Crystals that contain indium: minimum optical phonon frequency and shear modulus

Below are minimum optical phonon frequency and shear modulus of 11 crystals that contain indium. The values come from PET-OMAD-S calculations run in UPET 0.3.1.

| crystal | structure | min. optical phonon at Γ (cm⁻¹) | shear modulus (GPa) |
|---|---|---|---|
| Ca2YInTe5 | P2_1 | 27 | 15.7 |
| In5Sb4As | R3m | 25 | 20.7 |
| GaIn2Sb3 | I-4m2 | 44 | 22.1 |
| InCuAu2 | P3m1 | 51 | 22.1 |
| AlGaInSb3 | Imm2 | 43 | 23.7 |
| Al2Ga2InSb5 | R3m | 28 | 25.3 |
| In5AsP4 | Cm | 53 | 30.3 |
| Ga2InAs3 | Imm2 | 53 | 30.3 |
| Zr2Al3In3 | P-4m2 | 91 | 37.7 |
| NaInO2 | R-3m | 143 | 56.9 |
| AlInB2N4 | R3m | 96 | 63.7 |

The table shows a tendency for shear modulus to follow minimum optical phonon frequency. Crystals with a higher minimum optical phonon frequency mostly have a higher shear modulus. InCuAu2 and Al2Ga2InSb5 break the pattern. Minimum optical phonon frequency: 51 cm⁻¹ for InCuAu2, 28 cm⁻¹ for Al2Ga2InSb5. Shear modulus: 22.1 GPa for InCuAu2, 25.3 GPa for Al2Ga2InSb5, so the shear modulus of InCuAu2 is lower.